### Results for crystals of space group C2/m: band gaps

For 10 crystals of space group C2/m I computed the band gaps with LAK in VASP 6.6.1. The table gives the results. All structures come from an earlier relaxation with PBE. Unlike the other columns, the mean atomic mass follows directly from the formula.

\begin{tabular}{lrr}
\hline
crystal & band gap (eV) & mean atomic mass (u) \\
\hline
Fe4NiPtIr2 & 0.0 & 108 \\
Ta3VC4 & 0.0 & 80 \\
Zr2Hf3N5 & 0.0 & 79 \\
Mn5CdSe6 & 0.2 & 72 \\
Fe2CoNi4Pd & 0.0 & 64 \\
Sr2HfTiO6 & 3.3 & 50 \\
ScInN2 & 2.1 & 47 \\
Sc3In2N5 & 1.8 & 43 \\
Sc3Ga2N5 & 1.5 & 34 \\
Mg9ZnCd2O12 & 3.3 & 29 \\
\hline
\end{tabular}

In general, where the mean atomic mass is higher, the band gap tends to be smaller. Compared with Sc3Ga2N5, Sr2HfTiO6 has a higher mean atomic mass (50 u against 34 u) and still a band gap that is larger (3.3 eV against 1.5 eV).